This file holds density of states near the Fermi level and volume per atom for 11 crystals that contain zinc. The values come from PBEsol calculations run in CP2K 2026.2. Unlike the other values, the mean atomic mass does not come from the calculations. It is fixed by the formula.

| crystal | structure | DOS within 0.2 eV of the Fermi level (states/eV per atom) | volume per atom (Å³) | mean atomic mass (u) |
|---|---|---|---|---|
| BaZn2As2 | I4/mmm | 0.06 | 22.83 | 83.59 |
| Zn3P2 | P-3m1 | 0.20 | 16.35 | 51.62 |
| ZnCu | CsCl type | 0.24 | 12.42 | 64.46 |
| ZnIn2Pd | Pmm2 | 0.31 | 18.62 | 100.36 |
| HgZnTe2 | P4/mmm | 0.45 | 25.56 | 130.29 |
| ZnPt | CsCl type | 0.47 | 14.06 | 130.23 |
| Zn2Ni3Pd3N2 | P4mm | 0.59 | 12.06 | 65.41 |
| ScZnSb | half-Heusler | 0.75 | 22.16 | 77.37 |
| LuZn | CsCl type | 0.83 | 20.28 | 120.17 |
| Ti4ZnPt | C2/m | 0.87 | 15.63 | 75.32 |
| Ba3ZnO | Pm-3m | 0.97 | 32.53 | 98.67 |

The density of states near the Fermi level is highest for Ba3ZnO and lowest for BaZn2As2. The values are 0.97 states/eV per atom and 0.06 states/eV per atom. In this table, the mean atomic mass says little about the density of states near the Fermi level. ZnIn2Pd and Ba3ZnO are close in mean atomic mass, with 100.36 u and 98.67 u. Still, their values of density of states near the Fermi level are far apart, 0.31 states/eV per atom and 0.97 states/eV per atom.